## Table of defect formation energy and gap between filled and empty levels for oxygen interstitials

Listed below are the defect formation energy and gap between filled and empty levels of 13 oxygen interstitials. All values were calculated with PBE using VASP.

```
crystal,crystal structure,defect,defect formation energy (eV),gap between filled and empty levels (eV)
CsRbGeF6,F-43m,"O interstitial, cell of 37 atoms",2.27,3.49
Zn4SiGeO8,I-4,"O interstitial, cell of 43 atoms",1.95,1.83
ZrHfSi2O8,Pm,"O interstitial, cell of 25 atoms",1.50,3.86
HfO2,Pbca,"O interstitial, cell of 25 atoms",1.38,3.87
ZrTi3O8,Cm,"O interstitial, cell of 49 atoms",1.07,2.33
MgZn2Cd3O6,P3m1,"O interstitial, cell of 37 atoms",0.99,0.28
Ge2N2O,Cmc2_1,"O interstitial, cell of 31 atoms",0.98,2.01
Si3Ge3N8,R3,"O interstitial, cell of 29 atoms",0.81,2.43
YScAlN3,C2/m,"O interstitial, cell of 37 atoms",-0.05,0.65
CdTe,zinc blende,"O interstitial, cell of 33 atoms",-0.13,0.62
ZnIn2Se4,I-4,"O interstitial, −1% biaxial strain in the (001) plane, cell of 36 atoms",-0.17,0.92
GaAl3As4,Pm,"O interstitial, cell of 33 atoms",-1.57,1.11
AlGa2In3As6,Cm,"O interstitial, cell of 37 atoms",-1.73,0.02
```

Among the crystals listed, the gap between filled and empty levels is largest for the O interstitial in HfO2 at 3.87 eV and smallest for the O interstitial in AlGa2In3As6 at 0.02 eV. Where the gap between filled and empty levels is larger, the defect formation energy is usually higher too. An exception is the O interstitial in GaAl3As4: its gap between filled and empty levels is larger than that of the O interstitial in MgZn2Cd3O6 (1.11 eV against 0.28 eV), yet its defect formation energy is lower (-1.57 eV against 0.99 eV). The mean gap between filled and empty levels is 0.59 eV for the 3 crystals that contain aluminium and 2.16 eV for all others in the table.

The defects are neutral, and their energies refer to atoms exchanged with the pure elements.